**Calculated density of states near the Fermi level, distance to the site's neighbours and change in volume per atom of point defects in crystals that contain copper**

For 7 point defects in crystals that contain copper, the density of states near the Fermi level, distance to the site's neighbours and change in volume per atom were calculated with optB88-vdW. The program used was SIESTA 5.4.2. The table below shows the results.

| crystal | crystal structure | defect | DOS within 0.4 eV of the Fermi level (states/eV per atom) | mean distance to neighbours (Å) | change in volume (%) |
|---|---|---|---|---|---|
| CuAu2Sn3 | P-3m1 | 5.56% Sb | 0.376 | 2.87 | 0.28 |
| Sr2CuBr2O2 | I4/mmm | S-doped, cell of 35 atoms | 0.192 | 2.85 | -1.38 |
| CuS2 | Pa-3 | 12.5% Se | 0.557 | 2.25 | 2.80 |
| CuAg2Sn | P2_1/m | 25% Pb, −1.2% biaxial strain in the (001) plane | 0.325 | 3.21 | 13.68 |
| CuAu7 | Fm-3m | 14.3% Ni | 0.479 | 2.87 | -5.55 |
| LiIn2Cu3 | P-3m1 | 16.7% Ag | 0.376 | 2.79 | 3.46 |
| AlInCu | Amm2 | 8.33% Hg | 0.338 | 3.09 | -0.49 |

Of all crystals in the table, CuAg2Sn with 25% Pb has the largest change in volume per atom and CuAu7 with 14.3% Ni the smallest. In this table, the change in volume per atom and the density of states near the Fermi level show no clear relation.